# Results table: volume per atom and formation energy of crystals of three elements

The table below lists the volume per atom and formation energy of 8 crystals of three elements, calculated with MACE-MPA-0 in MACE 0.3.16.

```
crystal       structure  volume per atom (Å³)  formation energy (eV/atom)
Fe2NiPt            C2/m                 12.88                       -0.07
NbNiSi     half-Heusler                 15.07                       -0.41
MgAl2S4          spinel                 19.13                       -1.19
Pt8Si7Ge             Cm                 15.38                       -0.66
RbYS2              R-3m                 27.89                       -1.87
AlIn3P4             R3m                 25.07                       -0.31
Nb2Co7Mo4           R3m                 13.00                       -0.09
LaCoSi           P4/nmm                 19.84                       -0.69
```

At the top of the formation energy range sits Fe2NiPt with -0.07 eV/atom. At the bottom is RbYS2 with -1.87 eV/atom. By and large, volume per atom decreases as formation energy increases across these crystals. Against the tendency, AlIn3P4 shows a higher formation energy than MgAl2S4 (-0.31 eV/atom vs. -1.19 eV/atom), while its volume per atom is larger (25.07 Å³ vs. 19.13 Å³).